For 10 point defects in crystals that contain silicon, the maximum shift of a host atom, outward shift of the neighbours and gap between filled and empty levels were calculated with r2SCAN in VASP. The values are given below.

```
crystal       crystal structure                                                       defect  max. shift of a host atom (Å)  mean outward shift of neighbours (Å)  gap between filled and empty levels (eV)
SiC                      P6_3mc             C-on-Si antisite (site 2 of 2), cell of 32 atoms                           0.20                                  -0.2                                     1.770
SiGe3                      C2/m  Si-on-Ge antisite (next to 2 Ge and 2 Si), cell of 32 atoms                           0.04                                   0.0                                     0.634
Si3Ge                      P3m1                          Si-on-Ge antisite, cell of 36 atoms                           0.04                                   0.0                                     0.602
Si3Ge3Sn2                    Pm  Ge-on-Si antisite (next to 1 Ge and 3 Sn), cell of 32 atoms                           0.04                                   0.0                                     0.048
Si2GeSn                    P3m1                          Si-on-Sn antisite, cell of 36 atoms                           0.18                                  -0.2                                     0.027
SiGe                       Imm2                   Si vacancy (site 5 of 5), cell of 31 atoms                           0.28                                  -0.1                                     0.000
NaSi2                    P4_132                                 Na vacancy, cell of 23 atoms                           0.12                                   0.0                                     0.000
Si10Ge12SnPb                 P1                  Si vacancy (site 6 of 10), cell of 23 atoms                           0.53                                  -0.3                                     0.000
MgSiAs2O8                  Amm2                   As vacancy (site 1 of 2), cell of 23 atoms                           0.70                                  -0.1                                     0.000
Si6GeSn                     R3m                                 Ge vacancy, cell of 31 atoms                           1.22                                  -0.4                                     0.000
```

A larger maximum shift of a host atom tends to go with a smaller gap between filled and empty levels, though not in every case. Against the tendency, the gap between filled and empty levels of the C-on-Si antisite in SiC is larger than that of the Ge-on-Si antisite in Si3Ge3Sn2 (1.770 eV against 0.048 eV), although the C-on-Si antisite in SiC has the larger maximum shift of a host atom (0.20 Å against 0.04 Å).